## Density, volume per atom and formation energy of crystals that contain gallium

The table lists the density, volume per atom and formation energy of 11 crystals that contain gallium, calculated with PBE+D3(BJ) in CP2K 2026.2.

| crystal | density (g/cm³) | volume per atom (Å³) | formation energy (eV/atom) |
|---|---|---|---|
| AlGa2AsN2 (I-4m2) | 5.207 | 14.32 | -0.5199 |
| Al2GaAs2P (Imm2) | 3.830 | 22.00 | -0.4125 |
| Al2Ga3As4P (R3m) | 4.393 | 22.44 | -0.3842 |
| AlGa2As3 (C222) | 4.704 | 23.02 | -0.3506 |
| LaAl2Ga2 (P-3m1) | 4.928 | 22.40 | -0.3210 |
| GaS (zinc blende) | 3.400 | 24.85 | -0.3062 |
| GaInP2 (P3m1) | 4.438 | 23.05 | -0.2826 |
| Ga3InSb2As2 (Amm2) | 5.405 | 27.55 | -0.1501 |
| Ga2AsN (R3m) | 5.567 | 17.03 | -0.0813 |
| AlGaIn2Sb4 (P-4m2) | 5.239 | 32.22 | -0.0749 |
| AlGa2InSb4 (Cm) | 5.193 | 30.71 | -0.0607 |

The formation energy peaks at -0.0607 eV/atom for AlGa2InSb4 and bottoms out at -0.5199 eV/atom for AlGa2AsN2. In most pairs of crystals, the one with the larger volume per atom also has the higher formation energy. AlGa2As3 breaks the pattern relative to Ga2AsN. Its volume per atom is larger (23.02 Å³ against 17.03 Å³), and still its formation energy is lower (-0.3506 eV/atom against -0.0813 eV/atom).